Density, formation energy and mean nearest-neighbour distance of crystals of two elements from calculation

We calculate the density, formation energy and mean nearest-neighbour distance of 8 crystals of two elements with PET-OMat-S, using UPET, and collect the results in the table below. The mean atomic mass is not a result of the calculations. It follows directly from the formula.

\begin{tabular}{lrrrrr}
\hline
crystal & structure & density (g/cm³) & mean atomic mass (u) & formation energy (eV/atom) & mean nearest-neighbour distance (Å) \\
\hline
Mg3Si & P6\_3/m & 2.0 & 25.25 & 0.013 & 2.7413 \\
FePd & NiAs type & 9.7 & 81.13 & 0.003 & 2.6775 \\
InCu3 & P6\_3/mmc & 8.9 & 76.36 & 0.002 & 2.6239 \\
Nb2Si & CdI2 type & 6.6 & 71.30 & -0.059 & 2.5775 \\
InS & I4/mcm & 4.6 & 73.44 & -0.452 & 2.7227 \\
V3Si & Pm-3n & 5.8 & 45.23 & -0.466 & 2.4202 \\
Nb4N5 & I4/m & 7.1 & 49.07 & -0.999 & 2.1359 \\
YS2 & C2/m & 3.7 & 51.01 & -1.750 & 2.5160 \\
\hline
\end{tabular}

The mean nearest-neighbour distance ranges from 2.1359 Å for Nb4N5 up to 2.7413 Å for Mg3Si. As the mean nearest-neighbour distance rises, the formation energy tends to rise too. InS and InCu3 go against the tendency. The mean nearest-neighbour distance of InS is larger (2.7227 Å, compared with 2.6239 Å), and still its formation energy is lower: -0.452 eV/atom compared with 0.002 eV/atom.